**Crystals that contain ruthenium: Fermi velocity and maximum atomic spin moment**

The table lists the Fermi velocity and maximum atomic spin moment of 13 crystals that contain ruthenium. All values were calculated with PBE in Quantum ESPRESSO.

```
crystal               mean Fermi velocity (×10⁵ m/s)  max. spin moment of an atom (μB)
RhRu (CsCl type)                               3.397                               0.6
RuOs (Cmmm)                                    5.023                               0.6
Ag2Ru (antifluorite)                           2.568                               1.6
Co2Ru (CdI2 type)                              3.158                               1.7
Co2NiRu (R3m)                                  2.767                               1.8
ZrCrRu2 (P4/mmm)                               2.445                               2.3
MnCoNiRu (Pmmm)                                2.510                               2.4
Fe2Ru (Fmmm)                                   3.318                               2.6
FeRu (CsCl type)                               3.399                               2.7
FeRu (Cmmm)                                    3.587                               2.8
MnRu (Cmmm)                                    3.410                               2.9
AlFeNiRu (F-43m)                               2.453                               3.0
MnPd2Ru (Pmmm)                                 2.621                               3.7
```

Knowing the Fermi velocity of a crystal here says little about its maximum atomic spin moment. With 3.397 ×10⁵ m/s and 3.399 ×10⁵ m/s, RhRu and FeRu (CsCl type) hardly differ in Fermi velocity. In maximum atomic spin moment they clearly do, with 0.6 μB and 2.7 μB.